For 14 crystals of space group P6_3/mmc I computed the density, formation energy and mean nearest-neighbour distance using PBE as implemented in SIESTA 5.4.2. The values are collected below.

| crystal | density (g/cm³) | formation energy (eV/atom) | mean nearest-neighbour distance (Å) |
|---|---|---|---|
| Ta2Ga | 13.943 | −0.1062 | 2.7048 |
| Mn3Ir | 12.713 | −0.1540 | 2.4612 |
| Ta2NbN3 | 12.546 | −1.1670 | 2.2335 |
| NiAuO2 | 10.184 | −0.6026 | 2.0035 |
| Pd2Si | 9.241 | −0.4956 | 2.5577 |
| La2Ir2I | 8.942 | −1.0278 | 2.9806 |
| LiAuSn | 8.880 | −0.3944 | 2.8562 |
| VMo2N3 | 8.144 | −0.8420 | 2.1286 |
| La2Ru2I | 6.826 | −0.6911 | 2.9799 |
| CsMnI3 | 4.547 | −1.2594 | 3.1599 |
| Rb3Bi | 3.931 | −0.3582 | 3.7894 |
| K3Bi | 3.120 | −0.3600 | 3.6181 |
| SrMg2 | 2.407 | −0.1531 | 3.3512 |
| KLiS | 1.849 | −1.2721 | 2.7385 |

I see the mean nearest-neighbour distance and the density moving in opposite directions in most cases: a crystal with a larger mean nearest-neighbour distance usually has a lower density. Compare Ta2Ga with VMo2N3: the first has the larger mean nearest-neighbour distance (2.7048 Å against 2.1286 Å) and still the higher density (13.943 g/cm³ against 8.144 g/cm³). CsMnI3 and KLiS are another exception: CsMnI3 has the larger mean nearest-neighbour distance (3.1599 Å against 2.7385 Å), yet its density is higher (4.547 g/cm³ against 1.849 g/cm³). I note that Ta2Ga and KLiS share nearly the same mean nearest-neighbour distance (2.7048 Å, 2.7385 Å) but differ clearly in density (13.943 g/cm³, 1.849 g/cm³).